For 12 films with (001) faces, surface energy and mean nearest-neighbour distance were calculated with PET-OMat-S using UPET. The results are tabulated below.

```
crystal	crystal structure	film	surface energy (J/m²)	mean nearest-neighbour distance (Å)
PdTe2(001)	Pa-3	10.0 Å	0.2	2.72
Sr(001)	bcc	11.7 Å	0.3	4.11
ScBi(001)	rock salt	8.9 Å	0.5	2.96
CaBi2(001)	Cmcm	6.8 Å	0.5	3.28
Pd2SiGe(001)	P2_1	5.4 Å	0.7	2.39
CoAs2(001)	P2_1/c	8.0 Å	0.8	2.29
Ge5Pb(001)	C2/m	9.8 Å	0.8	2.57
TiN(001)	rock salt	18.8 Å	1.1	2.10
HfVO4(001)	P2_1/c	15.3 Å	1.1	1.92
Cu(001)	fcc	7.1 Å	1.6	2.53
Ni2Pt(001)	Immm	3.9 Å	2.0	2.44
YB12(001)	Fm-3m	7.5 Å	3.3	1.76
```

Where the mean nearest-neighbour distance is larger, the surface energy is mostly lower. Cu(001) departs from this. Its mean nearest-neighbour distance is larger than that of CoAs2(001) (2.53 Å against 2.29 Å), yet its surface energy is higher (1.6 J/m² against 0.8 J/m²). Ni2Pt(001) is a further exception: its mean nearest-neighbour distance is larger than that of TiN(001) (2.44 Å against 2.10 Å), yet its surface energy is higher (2.0 J/m² against 1.1 J/m²). The highest surface energy is found for YB12(001) and the lowest surface energy for PdTe2(001), at 3.3 J/m² and 0.2 J/m².